The change in volume per atom and distance to the site's neighbours given here for 9 point defects in crystals that contain gallium are computed values. They come from optPBE-vdW calculations carried out with VASP 6.6.1.

```
crystal      crystal structure                      defect  change in volume (%)  mean distance to neighbours (Å)
Ga3CuAs2Te2              P-4m2  Bi-doped, cell of 32 atoms                  2.15                             2.72
MgGa3Ni4                  R-3m  In-doped, cell of 32 atoms                  1.70                             2.63
Ti2GaN                P6_3/mmc                       25% C                  1.38                             2.11
Ga4CdSb4Se                 R3m  Bi-doped, cell of 40 atoms                  1.30                             2.81
La2GaIn                 P4/mmm  Sn-doped, cell of 32 atoms                  0.93                             3.36
GaSb               zinc blende                    12.5% Ag                  0.42                             2.71
Mg2GaCuSe4               I-42m  As-doped, cell of 40 atoms                  0.28                             2.51
Ba5Ga5Sn                 P-6m2  Pb-doped, cell of 44 atoms                  0.20                             3.57
InGaZnO4                   R3m  Cr-doped, cell of 28 atoms                 -2.50                             2.06
```

No clear trend links the change in volume per atom to the distance to the site's neighbours here. Of all crystals listed, Pb-doped Ba5Ga5Sn has the largest distance to the site's neighbours (3.57 Å). Cr-doped InGaZnO4 has the smallest distance to the site's neighbours (2.06 Å).